**Table of volume per atom and density for crystals that contain lutetium**

Using VASP, the volume per atom and density of 9 crystals that contain lutetium were calculated with PBEsol. The results are tabulated below. Unlike the other columns, the mean atomic mass follows from the formula alone.

```
crystal,structure,volume per atom (Å³),mean atomic mass (u),density (g/cm³)
LuInAu2,Heusler,19.7,171,14.383
LuBi,rock salt,28.7,192,11.102
LuGaN2,R-3m,11.2,68,10.133
Lu2ScTaO7,Ama2,12.2,63,8.527
LaLuO3,cubic perovskite,14.8,72,8.117
LuFe2Si2,I4/mmm,14.0,69,8.107
LaLu3S4,Pm-3m,20.4,99,8.075
LuSeF,R-3m,19.6,91,7.707
LuSe,zinc blende,29.3,127,7.206
```

Crystals with a larger volume per atom mostly have a higher mean atomic mass as well. One exception is given by Lu2ScTaO7 and LuGaN2, with values of volume per atom of 12.2 Å³ and 11.2 Å³ and values of mean atomic mass of 63 u and 68 u. Here the crystal with the larger volume per atom, Lu2ScTaO7, has the lower mean atomic mass.